# Point defects in crystals that contain oxygen: gap between filled and empty levels and maximum atomic spin moment

The values in the table are computed ones: the gap between filled and empty levels and maximum atomic spin moment of 6 point defects in crystals that contain oxygen, from r2SCAN+SOC runs in VASP 6.6.1. We did not relax the structures with the same method. They had been relaxed with HSE06 before these calculations.

```
crystal  crystal structure                     defect  gap between filled and empty levels (eV)  max. spin moment of an atom (μB)
HfO2              P4_2/nmc                      25% W                                       1.7                             1.554
ZrO2                P2_1/c                     25% Ru                                       0.2                             1.512
Al4CO4              Cmc2_1                   12.5% Pb                                       1.0                             0.282
MgSiO3                C2/c  B-doped, cell of 40 atoms                                       1.1                             0.673
MgO              rock salt                   12.5% Nb                                       0.6                             2.099
In2O3                 R-3c                     25% Au                                       0.4                             0.869
```

Sorted from the largest gap between filled and empty levels to the smallest gap between filled and empty levels, the list starts with HfO2 with 25% W at 1.7 eV and ends with ZrO2 with 25% Ru at 0.2 eV. Taken side by side, the maximum atomic spin moment and the gap between filled and empty levels of these crystals scatter without a clear pattern.